The following table gives the density of states near the Fermi level and maximum atomic spin moment of 14 point defects in crystals that contain iron. Every value in it was calculated with AM05 in VASP 6.6.1. These values rest on structures that had already been relaxed, using PBEsol rather than the present method.

<table>
<tr><th>crystal</th><th>crystal structure</th><th>defect</th><th>DOS within 0.4 eV of the Fermi level (states/eV per atom)</th><th>max. spin moment of an atom (μB)</th></tr>
<tr><td>FeNi6Pt</td><td>Fm-3m</td><td>Cu-doped, cell of 32 atoms</td><td>1.187</td><td>2.948</td></tr>
<tr><td>Fe3Ni</td><td>Fm-3m</td><td>Ag-doped, cell of 32 atoms</td><td>1.080</td><td>2.660</td></tr>
<tr><td>Fe3Ag</td><td>Cu3Au type</td><td>Fe-on-Ag antisite, cell of 32 atoms</td><td>1.018</td><td>2.564</td></tr>
<tr><td>Al3Fe5</td><td>Im-3m</td><td>Si-doped, cell of 32 atoms</td><td>1.016</td><td>2.168</td></tr>
<tr><td>Fe2Co3Ni2Pt</td><td>Pmmm</td><td>25% Mn</td><td>1.008</td><td>3.093</td></tr>
<tr><td>Fe4Ni7Pt5</td><td>P-4m2</td><td>20% Ag</td><td>0.968</td><td>3.012</td></tr>
<tr><td>FeNi3</td><td>Cu3Au type</td><td>Cd-doped, cell of 32 atoms</td><td>0.946</td><td>2.832</td></tr>
<tr><td>Fe</td><td>bcc</td><td>Sb-doped, cell of 32 atoms</td><td>0.927</td><td>2.227</td></tr>
<tr><td>TiVFe2</td><td>P4/mmm</td><td>12.5% Sc, +1% biaxial strain in the (001) plane</td><td>0.919</td><td>0.471</td></tr>
<tr><td>Fe3Ge</td><td>P6_3/mmc</td><td>Ni-doped, cell of 24 atoms</td><td>0.894</td><td>2.117</td></tr>
<tr><td>Fe8Co3Ni</td><td>Pm-3m</td><td>In-doped, cell of 24 atoms</td><td>0.888</td><td>2.687</td></tr>
<tr><td>FeRu2Sn</td><td>Heusler</td><td>Fe-on-Sn antisite, cell of 32 atoms</td><td>0.868</td><td>3.047</td></tr>
<tr><td>Fe5Co3</td><td>Im-3m</td><td>Ni-doped, cell of 32 atoms</td><td>0.750</td><td>2.640</td></tr>
<tr><td>RbFe2Bi2</td><td>I4/mmm</td><td>25% Sb</td><td>0.546</td><td>2.253</td></tr>
</table>

Of the crystals in the table, Cu-doped FeNi6Pt has the highest density of states near the Fermi level (1.187 states/eV per atom) and RbFe2Bi2 with 25% Sb the lowest (0.546 states/eV per atom). Knowing the density of states near the Fermi level of a crystal in this table tells us little about its maximum atomic spin moment. Of the crystals in the table, 3 contain platinum. Their mean density of states near the Fermi level is 1.054 states/eV per atom, against 0.896 states/eV per atom for the remaining ones.